### Crystals of three elements: reflectance at 589 nm and density

Calculated reflectance at 589 nm and density are given for 11 crystals of three elements, using r2SCAN+rVV10 as implemented in VASP.

| crystal | reflectance at 589 nm (%) | density (g/cm³) |
|---|---|---|
| CdGeSe (P3m1) | 70 | 6.5 |
| Lu3ScSb4 (Pm-3m) | 41 | 8.1 |
| CdHg3S4 (Pm-3m) | 32 | 8.5 |
| CdHgS2 (P4/mmm) | 30 | 7.6 |
| Cd3HgS4 (Pm-3m) | 28 | 6.8 |
| BiFeO3 (P4mm) | 26 | 8.0 |
| CaAg2S2 (P-3m1) | 22 | 5.2 |
| LaFeO3 (P4mm) | 21 | 6.8 |
| GeSnO3 (R-3) | 14 | 5.2 |
| Mn3MoO6 (R-3) | 10 | 5.2 |
| SiC2N4 (Pn-3m) | 7 | 1.2 |

Among all entries, CdGeSe has the highest reflectance at 589 nm at 70 %, while SiC2N4 has the lowest at 7 %. In general, density and reflectance at 589 nm rise together in this set. For BiFeO3 and CdGeSe, the trend is reversed: 8.0 g/cm³ against 6.5 g/cm³ in density, but 26 % against 70 % in reflectance at 589 nm, so the reflectance at 589 nm of BiFeO3 is lower. Among the 4 crystals that contain cadmium, the mean reflectance at 589 nm is 40 %. For all others it is 20 %.